# Elastic constant C11, elastic constant C44 and volume per atom computed for a set of crystals of four elements

Below are calculated elastic constant C11, elastic constant C44 and volume per atom for 16 crystals of four elements. The method throughout is RPBE, and the code is SIESTA.

```
crystal	structure	C11 (GPa)	C44 (GPa)	volume per atom (Å³)
RbPb2PBr2	P-6m2	35.3	14.8	35.54
MgHgTeSe	R3m	57.2	9.6	33.86
ZnCd2Te2S	P3m1	52.4	12.9	32.24
CdHgSeS	P3m1	60.9	11.5	30.08
ZnHgSeS	R3m	88.8	16.1	25.89
ZnCdSeS	R3m	82.3	13.0	25.60
CsLaNF	R3m	96.2	12.7	24.17
AlGaInP3	P3m1	126.1	35.5	23.40
BeCdSeS	P3m1	74.8	21.6	22.17
Zr4Co4Sb3As	P-43m	258.5	66.8	18.84
TiCdSO2	P4/mmm	337.5	31.7	15.31
GaInCu2O4	P-3m1	151.0	13.8	13.42
Ba2TaAlO6	Fm-3m	228.8	126.5	13.25
TaNbAg2O6	R3	182.8	23.7	12.96
Na2TaNbO6	P4/mmm	410.0	76.6	12.78
ScGaCu2O4	P-3m1	184.9	20.6	12.71
```

Of all the entries, Ba2TaAlO6 has the highest elastic constant C44, at 126.5 GPa, and MgHgTeSe has the lowest, at 9.6 GPa. Crystals with a higher elastic constant C11 tend to have a higher elastic constant C44 as well, though this is a tendency and not a strict rule. An exception to watch for is CsLaNF. Its elastic constant C11 of 96.2 GPa is above the 35.3 GPa of RbPb2PBr2, and still its elastic constant C44 (12.7 GPa) is lower than that of RbPb2PBr2 (14.8 GPa). For the 3 entries that contain tantalum, the mean elastic constant C44 comes to 75.6 GPa. For all other entries it is 21.6 GPa.